The table below collects the calculated density and lattice parameter a of 7 crystals of space group Pnnm, obtained with PET-MAD-S 1.6+D3(BJ) in UPET. Unlike the other columns, the mean atomic mass comes from the formula, not from the calculations.

| crystal | density (g/cm³) | a (Å) | mean atomic mass (u) |
|---|---|---|---|
| MgNb2S4 | 4.5 | 5.7738 | 48.34 |
| GaTeCl | 4.4 | 5.8732 | 77.59 |
| RuP2 | 6.3 | 5.1066 | 54.34 |
| RuSb2 | 9.0 | 5.9689 | 114.86 |
| OsP2 | 9.7 | 5.0856 | 84.06 |
| RuAs2 | 8.3 | 5.4272 | 83.64 |
| CN | 3.5 | 3.9401 | 13.01 |

- In general, a higher mean atomic mass goes together with a higher density, though not in every case.
- An exception appears with GaTeCl and MgNb2S4. Although GaTeCl has the higher mean atomic mass (77.59 u against 48.34 u), its density of 4.4 g/cm³ is lower than the 4.5 g/cm³ of MgNb2S4.
- Across the table, the density is highest for OsP2 (9.7 g/cm³) and lowest for CN (3.5 g/cm³).